This table gives calculated volume per atom, minimum optical phonon frequency, density and formation energy for 14 crystals that contain vanadium. The calculations used PBE and were run in the unnamed plane-wave code.

| crystal | structure | volume per atom (Å³) | min. optical phonon at Γ (cm⁻¹) | density (g/cm³) | formation energy (eV/atom) |
|---|---|---|---|---|---|
| CaMgV2P4 | P4/mmm | 17.285 | -150.8 | 3.484 | -0.349 |
| Ba2VSbO6 | Amm2 | 24.471 | -125.3 | 3.687 | -2.404 |
| Mg4V2O9 | P-3c1 | 10.228 | 70.9 | 3.713 | -2.529 |
| V2Al | P4_2/mnm | 13.984 | 83.3 | 5.101 | -0.187 |
| Ti3VSi2Ge2 | Pmmm | 15.059 | 46.9 | 5.458 | -0.401 |
| VSnPbC | Pmm2 | 22.933 | -32.4 | 7.039 | 0.600 |
| Nb4V2C3 | C2/m | 13.192 | 148.3 | 7.126 | -0.488 |
| V2MnCoAs2 | R3m | 14.061 | 142.4 | 7.196 | -0.424 |
| Nb3VC2 | P3m1 | 13.406 | 59.5 | 7.301 | -0.502 |
| VZn3 | Cu3Au type | 13.982 | 149.1 | 7.336 | -0.045 |
| VFeSb | half-Heusler | 16.196 | 211.4 | 7.811 | -0.206 |
| V2MnCoBi2 | R3m | 17.681 | 83.1 | 9.920 | 0.222 |
| TaVN2 | Imm2 | 9.863 | 166.2 | 10.939 | -1.115 |
| VWN2 | P6_3/mmc | 9.418 | 99.0 | 11.584 | -0.692 |

Of all entries, VWN2 has the highest density (11.584 g/cm³) and CaMgV2P4 the lowest density (3.484 g/cm³). Crystals with a higher minimum optical phonon frequency tend to have a higher density as well. The tendency does not hold for Nb4V2C3 and V2MnCoBi2. With 148.3 cm⁻¹, Nb4V2C3 has a higher minimum optical phonon frequency than V2MnCoBi2 (83.1 cm⁻¹), while its density, 7.126 g/cm³, is lower than that of V2MnCoBi2 (9.920 g/cm³). V2Al and V2MnCoBi2 are almost level in minimum optical phonon frequency, at 83.3 cm⁻¹ and 83.1 cm⁻¹. In density they are well apart, at 5.101 g/cm³ and 9.920 g/cm³. If a frequency below is negative, it is imaginary. In that case the structure is not stable in the form shown.